# Calculated work function, surface energy and mean nearest-neighbour distance of films that contain tin

Using the unnamed code with PBEsol, the work function, surface energy and mean nearest-neighbour distance were calculated for each of 8 films that contain tin, and the table records the results.

```
crystal             crystal structure    film  work function (eV)  surface energy (J/m²)  mean nearest-neighbour distance (Å)
Zr2AuIrSn2(11-20)                 R3m  11.3 Å               4.290                  1.871                               2.6836
WGeSn(100)                       C2/m  17.3 Å               4.432                  1.303                               2.7275
NiAg2Sn(100)                   Pmn2_1   9.1 Å               4.598                  0.951                               2.6901
Ni3Sn2Bi2(110)                   C2/m   7.7 Å               4.376                  0.944                               2.5523
PdPtSn8(100)                     C222  12.9 Å               4.256                  0.905                               2.7006
InAuSn(11-20)                    R-3m   9.3 Å               4.254                  0.603                               2.7924
Si3Ge6SnPb2(10-10)               P31m  12.4 Å               3.989                  0.581                               2.4880
SnPb3(0001)                  P6_3/mmc   5.6 Å               4.014                  0.303                               3.1819
```

At one end of the range stood NiAg2Sn(100), with a work function of 4.598 eV, the largest work function in the table. At the other end stood Si3Ge6SnPb2(10-10), with 3.989 eV. On the whole, the surface energy was higher where the work function was larger. For NiAg2Sn(100) compared with Zr2AuIrSn2(11-20), the tendency was reversed. The work function was 4.598 eV against 4.290 eV, while the surface energy was 0.951 J/m² against 1.871 J/m², so NiAg2Sn(100) had the larger work function and still the lower surface energy.